This table holds calculated values of the density of states near the Fermi level, distance to the site's neighbours and change in volume per atom for 19 point defects in crystals that contain titanium. The calculations were done in the unnamed plane-wave code at the r2SCAN level.

```
crystal        crystal structure                      defect  DOS within 0.4 eV of the Fermi level (states/eV per atom)  mean distance to neighbours (Å)  change in volume (%)
Zr2HfTiSi4                    Pm                    12.5% Nb                                                      0.316                           2.6859                -0.997
TiIr3                 Cu3Au type   V-doped, cell of 32 atoms                                                      0.666                           2.6951                -0.403
TiAl3                 Cu3Au type  Zn-doped, cell of 32 atoms                                                      0.498                           2.7879                -0.376
Ti2Pd                     I4/mmm                    11.1% Pt                                                      0.683                           2.7275                -0.083
TiV3Al2C2                   P3m1  Ga-doped, cell of 32 atoms                                                      0.489                           2.8208                -0.065
ZrTiSn2                   Pmn2_1  In-doped, cell of 32 atoms                                                      0.493                           3.0236                 0.045
Ti2In5                    P4/mbm  Mg-doped, cell of 28 atoms                                                      0.660                           3.0556                 0.059
Hf4Ti3N7                    R-3m                     3.57% O                                                      0.341                           2.2877                 0.124
Ti2Al2NiCu2Ir              P-4m2  Zn-doped, cell of 32 atoms                                                      0.517                           2.6000                 0.478
Ti3Pd5                    P4/mmm  Nb-doped, cell of 32 atoms                                                      0.723                           2.9318                 0.482
TiTaSi4                     F222  Ga-doped, cell of 36 atoms                                                      0.250                           2.8452                 0.518
Hf2TiC3                   I4/mmm   B-doped, cell of 30 atoms                                                      0.164                           2.3239                 0.705
Ti3In3Ir2                  P-62m  Sc-doped, cell of 24 atoms                                                      0.419                           2.9476                 1.252
Ti4Al3Ga                    Pmmm  Zr-doped, cell of 32 atoms                                                      0.747                           2.8828                 1.279
Ti2N                    I4_1/amd  Zr-doped, cell of 30 atoms                                                      0.459                           2.1921                 1.579
Hf3Ti3C2N4                    Cm  Sn-doped, cell of 36 atoms                                                      0.289                           2.2251                 1.614
Ti                           hcp                    2.08% Sr                                                      1.146                           3.0458                 1.812
Ti2AlC                  P6_3/mmc   S-doped, cell of 32 atoms                                                      0.417                           2.2651                 2.047
TiCo2                cubic Laves  Pt-doped, cell of 24 atoms                                                      1.329                           2.4370                 2.445
```

The change in volume per atom does not follow the distance to the site's neighbours in any clear way across this table. In-doped ZrTiSn2 and Ti with 2.08% Sr have nearly the same distance to the site's neighbours (3.0236 Å and 3.0458 Å), yet their values of change in volume per atom differ clearly: 0.045 % against 1.812 %.